Single layers: ionisation energy, minimum direct gap and electron affinity

Collected below are 6 single layers and their ionisation energy, minimum direct gap and electron affinity, each value the result of a PBE calculation in GPAW 26.7.0.

```
crystal      ionisation energy (eV)  minimum direct gap (eV)  electron affinity (eV)
ZrHf3Te4Se4                    4.80                     0.19                    4.78
BiPTe2Se                       5.05                     0.78                    4.46
WMoTe2Se2                      4.91                     1.23                    3.67
Ga4SeS5                        5.95                     2.11                    3.85
Hg6Si2O7                       5.55                     2.27                    3.52
MgZnO2                         4.79                     2.54                    3.47
```

Looking at minimum direct gap alone, MgZnO2 leads with 2.54 eV, and ZrHf3Te4Se4 trails with 0.19 eV. As a rule, the electron affinity falls as the minimum direct gap rises in this table. The tendency has exceptions, among them Ga4SeS5 and WMoTe2Se2. Although the minimum direct gap of Ga4SeS5 is larger, at 2.11 eV against 1.23 eV, its electron affinity is larger: 3.85 eV against 3.67 eV. Among the 3 crystals that contain tellurium, the mean minimum direct gap is 0.73 eV. For all the others it is 2.31 eV.